## Table of computed maximum shift of a host atom and defect formation energy for point defects in crystals that contain germanium

Listed below are 7 point defects in crystals that contain germanium together with their maximum shift of a host atom and defect formation energy. These quantities were computed with PET-OMat-S, and the calculations were run in UPET.

| crystal | crystal structure | defect | max. shift of a host atom (Å) | defect formation energy (eV) |
|---|---|---|---|---|
| GeSb2Te4 | R-3m | Te-on-Sb antisite, cell of 28 atoms | 0.20 | -0.140 |
| Ni2SiGe | P2_1/m | Ni-on-Ge antisite, cell of 32 atoms | 0.18 | 0.995 |
| SiGe2 | Pmn2_1 | Si vacancy (site 1 of 2), cell of 23 atoms | 0.42 | 2.484 |
| W4Si5Ge3 | Amm2 | W vacancy (next to 6 Ge and 4 Si), cell of 23 atoms | 0.07 | 2.571 |
| RhGe | Pnma | Rh-on-Ge antisite, cell of 32 atoms | 0.20 | 3.472 |
| Si3Ge2 | R3m | Si vacancy (site 3 of 6), cell of 29 atoms | 1.88 | 3.487 |
| Zr3GeO8 | I-42m | Ge-on-Zr antisite (8-fold site), cell of 24 atoms | 0.11 | 8.172 |

Among the crystals in the table, the Ge-on-Zr antisite in Zr3GeO8 has the highest defect formation energy, at 8.172 eV, and the Te-on-Sb antisite in GeSb2Te4 has the lowest defect formation energy, at -0.140 eV. The defect formation energy does not follow the maximum shift of a host atom in any recognizable way across the crystals listed. The defects are treated as neutral, and their energies refer to the exchange of atoms with the pure elements.